Crystals that contain silicon: density and volume per atom

This table gives calculated values of the density and volume per atom for 13 crystals that contain silicon. The calculations were carried out with PBE in VASP 6.6.1. The mean atomic mass is derived from the composition given by the formula, not from any calculation.

```
crystal     structure  density (g/cm³)  mean atomic mass (u)  volume per atom (Å³)
ZnW6SiS6          P-6              9.3                 99.20                 17.80
FeAuSi2        Pmn2_1              8.9                 77.25                 14.36
TiWSi4           F222              6.9                 57.34                 13.89
LaFe3Si2       P6/mmm              6.7                 60.44                 14.94
Hf3Ti5Si8          Pm              6.6                 62.47                 15.81
LaNi2Si2       I4/mmm              6.3                 62.49                 16.43
ZrMoSi2          R-3m              5.8                 60.84                 17.47
HfSi2O6          C2/c              4.7                 36.74                 13.02
LiAlSiGeO6         C2              3.6                 23.06                 10.55
MgSiN2           P3m1              3.0                 20.10                 11.09
Si9C5             R3m              3.0                 22.34                 12.49
Si3Ge3P8           Pm              3.0                 39.28                 22.04
Si2C             P3m1              2.9                 22.73                 12.87
```

In general, the volume per atom is larger where the mean atomic mass is higher, with some exceptions. The comparison of FeAuSi2 with Si3Ge3P8 runs against this pattern. Although FeAuSi2 has a higher mean atomic mass (77.25 u versus 39.28 u), its volume per atom of 14.36 Å³ is smaller than that of Si3Ge3P8 (22.04 Å³). Of all the entries, LiAlSiGeO6 shows the smallest volume per atom and Si3Ge3P8 the largest, with values of 10.55 Å³ and 22.04 Å³ respectively.

Densities from PBE are usually slightly too low, because the volumes it gives are slightly larger than measured.